**Densities of states near the Fermi level for crystals that contain silicon**

We calculated the densities of states near the Fermi level of 8 crystals that contain silicon with revPBE, using ABINIT. The values are collected below. The geometries used here were relaxed with PBE in a separate step. Mean atomic masses come directly from the formulas, not from the calculations.

\begin{tabular}{lrrr}
\hline
crystal & structure & DOS within 0.2 eV of the Fermi level (states/eV per atom) & mean atomic mass (u) \\
\hline
SiGe3Pb2 & P3m1 & 0.157 & 110.1 \\
SiSn & P-3m1 & 0.297 & 73.4 \\
ZrTaSi2 & Pmmm & 0.495 & 82.1 \\
ZrHfSi2 & Pmmm & 0.471 & 81.5 \\
PtSi & Pnma & 0.245 & 111.6 \\
Si4Ge3SnC2 & Cm & 0.115 & 47.3 \\
V6SiAs & Pm-3 & 1.050 & 51.1 \\
Mo6SiAs & Pm-3 & 0.511 & 84.8 \\
\hline
\end{tabular}

Across the table the density of states near the Fermi level ranges from 0.115 states/eV per atom for Si4Ge3SnC2 to 1.050 states/eV per atom for V6SiAs. Knowing the mean atomic mass of a crystal in this table says little about its density of states near the Fermi level.